The volume per atom and formation energy given here for 8 crystals of space group P6_3/mmc that contain ruthenium come from PET-OMat-S calculations in UPET 0.3.1.

```
crystal	volume per atom (Å³)	formation energy (eV/atom)
FeRu3	12.926	0.057
NiRuGe	13.215	-0.067
Nb2RuC	14.132	-0.316
Ru3W	14.338	-0.069
TaRu3	14.812	-0.172
Zr2RuC	15.776	-0.493
ZrRu2	16.557	-0.374
RuGe	18.856	0.262
```

The largest volume per atom belongs to RuGe (18.856 Å³), the smallest volume per atom to FeRu3 (12.926 Å³). In this table, the volume per atom does not follow the formation energy in any clear way.